Table of crystals that contain niobium with their mean nearest-neighbour distance, density, Young's modulus and bulk modulus

For 16 crystals that contain niobium, the table gives mean nearest-neighbour distance, density, Young's modulus and bulk modulus. Everything in it was computed with PET-OMAD-S in UPET.

\begin{tabular}{lrrrrr}
\hline
crystal & structure & mean nearest-neighbour distance (Å) & density (g/cm³) & Young's modulus (GPa) & bulk modulus (GPa) \\
\hline
Nb4C3N2 & C2/m & 2.1335 & 6.954 & 384.5 & 228.79 \\
Ti3NbAl4 & P4/mmm & 2.7932 & 4.492 & 163.1 & 113.11 \\
NbV2WGe8 & Pmmm & 2.6494 & 8.930 & 263.1 & 148.80 \\
Ti6Ta5NbAl12 & I4/mmm & 2.8017 & 6.928 & 167.0 & 129.94 \\
Nb3Mo & Fm-3m & 2.7985 & 9.219 & 102.7 & 171.66 \\
TiNb7N8 & Cmmm & 2.1524 & 8.107 & 351.8 & 306.71 \\
TaNbN2 & Imm2 & 2.2155 & 11.764 & 485.4 & 307.90 \\
Nb3Al5 & Pmmm & 2.7288 & 5.347 & 198.9 & 128.84 \\
TaNbC2 & Pm & 2.1292 & 10.316 & 312.9 & 265.56 \\
NbAlWN3 & P-62c & 1.9437 & 9.014 & 213.5 & 287.45 \\
Nb3CN2 & P6\_322 & 2.2000 & 8.337 & 421.9 & 299.48 \\
Ta3Nb3GaPt & R3 & 2.6335 & 13.375 & 196.2 & 183.83 \\
NbBiO4 & Cmmm & 2.0376 & 7.206 & 159.3 & 154.50 \\
Ti3Nb2N5 & I4/mmm & 2.1055 & 6.752 & 381.9 & 279.55 \\
Nb3InN4 & Pm-3m & 2.2263 & 8.457 & 223.6 & 237.03 \\
Ta5NbC6 & C2/m & 2.2099 & 13.508 & 393.8 & 301.72 \\
\hline
\end{tabular}

The Young's modulus ranges from 102.7 GPa for Nb3Mo up to 485.4 GPa for TaNbN2. Broadly, the crystals with a higher Young's modulus are the ones with a higher bulk modulus, though there are exceptions. Nb4C3N2 doesn't fit that tendency. Its Young's modulus is higher than that of NbAlWN3 (384.5 GPa against 213.5 GPa), yet its bulk modulus is lower (228.79 GPa against 287.45 GPa). The mean Young's modulus is 378.3 GPa among the 4 crystals that contain carbon and 242.2 GPa among the remaining ones.